Using the unnamed code, the minimum optical phonon frequency, density, volume per atom and maximum zone-centre phonon frequency without LO shift of the 11 crystals of space group I4/mmm collected in this table were computed with PBE+D3(BJ).

```
crystal        min. optical phonon at Γ (cm⁻¹)  density (g/cm³)  volume per atom (Å³)  max. phonon at Γ, no LO shift (cm⁻¹)
Sr2CaCu2As2O8                          -330.20             5.12                  13.4                                724.58
Sr2CaCu2Sb2O8                          -289.63             5.60                  14.1                                719.83
SnF4                                    131.97             4.63                  14.0                                649.95
Hf2CS2                                   50.43             7.27                  19.8                                586.74
Ti2CS2                                  145.51             3.44                  16.6                                584.05
PbF4                                    109.83             6.03                  15.6                                571.68
Zr2CS2                                   70.94             4.33                  19.8                                522.29
BaSe2                                    46.83             5.12                  31.9                                267.46
SrSe2                                    38.34             4.78                  28.5                                253.61
MgSe2                                  -106.97             4.83                  20.9                                210.29
PdBi2                                    44.17            12.07                  24.1                                107.77
```

In most cases, a higher maximum zone-centre phonon frequency without LO shift goes together with a smaller volume per atom. Compared with PbF4, Hf2CS2 has a higher maximum zone-centre phonon frequency without LO shift (586.74 cm⁻¹ vs. 571.68 cm⁻¹) and still a larger volume per atom (19.8 Å³ vs. 15.6 Å³), contrary to the trend. A further counterexample is given by BaSe2 relative to MgSe2. Here the higher maximum zone-centre phonon frequency without LO shift belongs to BaSe2 (267.46 cm⁻¹ vs. 210.29 cm⁻¹), and yet BaSe2 has a larger volume per atom, 31.9 Å³ as opposed to 20.9 Å³.

In the table of phonon frequencies, imaginary modes are listed as negative values. Their presence shows that the structure, as given, is not stable.